**The density, minimum direct gap and mean nearest-neighbour distance of crystals of space group I4/mmm**

Here I collect 10 crystals of space group I4/mmm and give their density, minimum direct gap and mean nearest-neighbour distance, each calculated with PBEsol using Quantum ESPRESSO 7.5.

| crystal | density (g/cm³) | minimum direct gap (eV) | mean nearest-neighbour distance (Å) |
|---|---|---|---|
| Zr2HfO6 | 7.8 | 3.6 | 2.1873 |
| Cs2AgAuCl6 | 4.6 | 0.5 | 2.6020 |
| SnO2 | 2.8 | 1.7 | 1.9190 |
| Ca2BeN2 | 2.7 | 1.1 | 1.8887 |
| Au5Cl4F | 6.9 | 1.3 | 2.2624 |
| KCuO | 3.4 | 1.4 | 2.1010 |
| Rb2HgF4 | 5.2 | 3.3 | 2.3747 |
| Na4I2O | 3.5 | 2.3 | 2.5606 |
| Ba3Y2S6 | 4.0 | 1.6 | 2.7046 |
| HfTi2O6 | 7.1 | 1.3 | 2.0999 |

The largest minimum direct gap in the table belongs to Zr2HfO6, at 3.6 eV, and the smallest to Cs2AgAuCl6, at 0.5 eV. In this table I see no clear relation between the density and the minimum direct gap.